**Calculated values of distance to the site's neighbours and change in volume per atom across point defects in crystals that contain silicon**

The table lists the distance to the site's neighbours and change in volume per atom of 11 point defects in crystals that contain silicon. We calculate all values with PET-OMat-S in UPET.

```
crystal    crystal structure                      defect  mean distance to neighbours (Å)  change in volume (%)
Si7Ge                   R-3m  Sb-doped, cell of 32 atoms                           2.6912                 2.092
Si11Ge3                   Cm  Sn-doped, cell of 28 atoms                           2.5706                 1.635
ZnCu2SiS4             Pmn2_1  Se-doped, cell of 32 atoms                           2.4014                 1.095
Si3GeSnC3               P3m1   B-doped, cell of 32 atoms                           2.0829                 1.054
NiSi3P4                I-42m  Al-doped, cell of 32 atoms                           2.3565                 0.826
WSiGe                   I4mm  Ti-doped, cell of 27 atoms                           2.6864                 0.341
SiGe5Sn2                P3m1                      20% Ga                           2.5827                 0.011
SiSn6O8                F-43m                    16.7% Ge                           1.9009                -1.501
SiGe2Sn                  R3m  Ga-doped, cell of 28 atoms                           2.4571                -1.913
RuSi                   P2_13                    12.5% Fe                           2.6606                -1.952
Si5Ge3Sn2                R3m                      20% Mn                           2.3745               -12.581
```

The entries do not reveal a consistent dependence of the distance to the site's neighbours on the change in volume per atom. The largest change in volume per atom belongs to Sb-doped Si7Ge (2.092 %) and the smallest change in volume per atom to Si5Ge3Sn2 with 20% Mn (-12.581 %). Averaged over the 5 crystals that contain tin, the change in volume per atom is -2.986 %. The other crystals give a mean of 0.673 %.